# Results for crystals of two elements: mean nearest-neighbour distance and maximum zone-centre phonon frequency without LO shift

This table holds mean nearest-neighbour distance and maximum zone-centre phonon frequency without LO shift of 6 crystals of two elements, each computed with PBEsol using CP2K.

| crystal | structure | mean nearest-neighbour distance (Å) | max. phonon at Γ, no LO shift (cm⁻¹) |
|---|---|---|---|
| CdO | rock salt | 2.36 | 250 |
| PtW | P4/nmm | 2.71 | 220 |
| Ga2S3 | R-3c | 2.39 | 363 |
| LaB2 | I4/mmm | 1.93 | 1068 |
| ReW3 | Immm | 2.70 | 219 |
| CsK | CsCl type | 4.95 | 56 |

As a rule, though not without exceptions, a crystal with a larger mean nearest-neighbour distance has a lower maximum zone-centre phonon frequency without LO shift. The comparison between PtW and ReW3 breaks the pattern. The mean nearest-neighbour distance is 2.71 Å for PtW and 2.70 Å for ReW3, but the maximum zone-centre phonon frequency without LO shift of PtW, 220 cm⁻¹, is higher than the 219 cm⁻¹ found for ReW3. The mean nearest-neighbour distance ranges from 1.93 Å for LaB2 to 4.95 Å for CsK.